**Table of films that contain gallium with mean nearest-neighbour distance, band gap and electron affinity**

For 10 films that contain gallium I calculated the mean nearest-neighbour distance, band gap and electron affinity with r2SCAN, using the unnamed code, and collected the results in the table below.

| crystal | crystal structure | film | mean nearest-neighbour distance (Å) | band gap (eV) | electron affinity (eV) |
|---|---|---|---|---|---|
| YGaIn2N4(010) | Cm | 3.6 Å | 1.954 | 1.78 | 2.502 |
| AlGaO3(010) | Cc | 8.4 Å | 1.724 | 3.72 | 3.671 |
| GaAs(11-20) | wurtzite | 12.0 Å | 2.429 | 1.46 | 3.800 |
| SrAlGaSe4(100) | P4/nbm | 15.3 Å | 2.519 | 2.48 | 3.862 |
| Ga2GeTe(110) | I-42d | 12.6 Å | 2.504 | 0.82 | 3.989 |
| GaInAs2(11-20) | R3m | 10.4 Å | 2.488 | 1.10 | 4.018 |
| Ga2PN(11-20) | P3m1 | 5.3 Å | 2.000 | 1.33 | 4.274 |
| GaAg2BS4(100) | I-4 | 13.7 Å | 2.126 | 1.51 | 4.407 |
| Al2Ga3InSb6(010) | Cm | 6.6 Å | 2.669 | 0.27 | 4.657 |
| Al2GaIn2As5(11-20) | R3m | 6.2 Å | 2.494 | 0.72 | 4.667 |

Looking down the columns, crystals with a larger band gap usually show a smaller electron affinity. Compare GaAg2BS4(100) with Ga2GeTe(110). Although GaAg2BS4(100) has the larger band gap, 1.51 eV against 0.82 eV, its electron affinity of 4.407 eV is larger than that of Ga2GeTe(110), 3.989 eV. The mean band gap is 0.97 eV for the 4 crystals that contain indium and 1.89 eV for all the others.